**Substitution energy, distance to the site's neighbours and density of states near the Fermi level of point defects in crystals that contain nitrogen**

Here we turn to 14 point defects in crystals that contain nitrogen, whose substitution energy, distance to the site's neighbours and density of states near the Fermi level were calculated with PBEsol. All calculations were made in Quantum ESPRESSO, and the table below sets out the results.

```
crystal,crystal structure,defect,substitution energy (eV),mean distance to neighbours (Å),DOS within 0.4 eV of the Fermi level (states/eV per atom)
ZrN,rock salt,"B-doped, cell of 54 atoms",2.806,2.2959,0.296
Al2PN,R-3m,"Si-doped, cell of 28 atoms",2.257,2.4702,0.187
HfN,zinc blende,"O-doped, cell of 32 atoms",-1.270,2.1408,0.343
Ti2CN,R-3m,"O-doped, cell of 28 atoms",-3.795,2.1829,0.322
Ti4CN3,R-3m,"Cl-doped, cell of 32 atoms",1.672,2.3462,0.366
Hf2Ti3N5,C2/m,"C-doped, cell of 30 atoms",1.802,2.1462,0.377
TiWN2,P-6m2,"Mn-doped, cell of 36 atoms",1.084,2.1741,0.321
MoN,P6_3/mmc,"Ti-doped, cell of 32 atoms",-3.152,2.1158,0.382
Zr2Ti2CN3,R-3m,"H-doped, cell of 32 atoms",2.214,2.2684,0.322
Hf3CN2,P-3m1,"P-doped, cell of 24 atoms",1.714,2.4186,0.285
B3AsN2,P3m1,"Se-doped, cell of 24 atoms",0.866,2.0375,0.136
Zr4HfN5,Immm,"C-doped, cell of 30 atoms",1.800,2.2657,0.306
W2MoN3,P-6m2,"C-doped, cell of 24 atoms",-0.262,2.1730,0.487
TiTaCN,R3m,"P-doped, cell of 28 atoms",2.104,2.3579,0.363
```

The substitution energy spans a range from −3.795 eV for O-doped Ti2CN up to 2.806 eV for B-doped ZrN. A higher substitution energy mostly goes together with a larger distance to the site's neighbours in this table, although some crystals depart from this. Compare H-doped Zr2Ti2CN3 with P-doped Hf3CN2. The substitution energy is 2.214 eV for H-doped Zr2Ti2CN3 and 1.714 eV for P-doped Hf3CN2, so that of H-doped Zr2Ti2CN3 is higher. Even so, the distance to the site's neighbours of H-doped Zr2Ti2CN3, 2.2684 Å, is smaller than that of P-doped Hf3CN2, 2.4186 Å. Another departure concerns Se-doped B3AsN2 and O-doped Ti2CN. Although Se-doped B3AsN2 has the higher substitution energy of the two, 0.866 eV as opposed to −3.795 eV, it shows the smaller distance to the site's neighbours: 2.0375 Å against 2.1829 Å for O-doped Ti2CN. It is useful to split the table. The 3 crystals that contain zirconium average 2.273 eV in substitution energy, while the others average 0.275 eV. All defects considered here are neutral. Their energies refer to exchange of atoms with the pure elements.